Calculated ionisation energy, band gap, electron affinity and surface energy of films with (11-20) faces

The table below lists the ionisation energy, band gap, electron affinity and surface energy of 18 films with (11-20) faces. All values were calculated with PBE in Quantum ESPRESSO.

| crystal | crystal structure | film | ionisation energy (eV) | band gap (eV) | electron affinity (eV) | surface energy (J/m²) |
|---|---|---|---|---|---|---|
| LiCl(11-20) | wurtzite | 5.9 Å | 7.4 | 5.8 | 1.66 | 0.21 |
| Sr2ClF3(11-20) | R3m | 8.3 Å | 6.4 | 5.0 | 1.43 | 0.42 |
| MgZnSe2(11-20) | R3m | 4.1 Å | 6.1 | 2.7 | 3.39 | 0.30 |
| Zn3TeSeS(11-20) | P3m1 | 4.1 Å | 5.8 | 2.5 | 3.25 | 0.17 |
| HfAl2CdO6(11-20) | P-3m1 | 5.1 Å | 5.7 | 2.4 | 3.26 | 0.81 |
| SrMoGeO6(11-20) | P312 | 10.3 Å | 7.1 | 2.2 | 4.90 | 0.56 |
| LiO(11-20) | P6_3/mmc | 4.7 Å | 4.4 | 2.0 | 2.44 | 0.85 |
| Cd5Te4S(11-20) | R3m | 4.6 Å | 5.5 | 1.9 | 3.56 | 0.15 |
| Mg2ZnCdO4(11-20) | P3m1 | 5.1 Å | 5.5 | 1.6 | 3.92 | 0.97 |
| Mg2Zn2HgTe5(11-20) | R3m | 9.1 Å | 5.4 | 1.5 | 3.91 | 0.21 |
| SrZn2Sb2(11-20) | P-3m1 | 4.6 Å | 4.3 | 1.3 | 3.05 | 0.37 |
| ZnGeO3(11-20) | R3c | 10.2 Å | 7.0 | 1.2 | 5.83 | 1.03 |
| SnPbTeSe(11-20) | R3m | 4.5 Å | 4.7 | 1.2 | 3.56 | 0.15 |
| CdHgTeSe(11-20) | R3m | 6.8 Å | 5.3 | 1.1 | 4.23 | 0.18 |
| HgCdTe2(11-20) | R3m | 7.1 Å | 5.1 | 1.0 | 4.14 | 0.18 |
| GaInSb2(11-20) | P3m1 | 9.1 Å | 4.8 | 0.9 | 3.82 | 0.30 |
| ScH2Cl(11-20) | P6/mmm | 5.4 Å | 4.7 | 0.6 | 4.08 | 0.54 |
| SiC2(11-20) | P3m1 | 5.9 Å | 5.1 | 0.4 | 4.68 | 1.33 |

- Of all the crystals in the table, LiCl(11-20) has the largest band gap, 5.8 eV, and SiC2(11-20) has the smallest, 0.4 eV.
- The band gap and the electron affinity tend to move in opposite directions: where the band gap is larger, the electron affinity is mostly smaller.
- SrMoGeO6(11-20) and GaInSb2(11-20) go against this. With 2.2 eV, SrMoGeO6(11-20) has the larger band gap (for GaInSb2(11-20) it is 0.9 eV), but the electron affinity of SrMoGeO6(11-20), 4.90 eV, is larger than that of GaInSb2(11-20), 3.82 eV.
- Here is one more case that breaks the pattern. The band gap is larger for ZnGeO3(11-20) (1.2 eV) than for ScH2Cl(11-20) (0.6 eV), yet the electron affinity of ZnGeO3(11-20), 5.83 eV, is larger than the 4.08 eV found for ScH2Cl(11-20).
- On average, the band gap is 3.8 eV for the 3 crystals that contain chlorine and 1.6 eV for the remaining ones.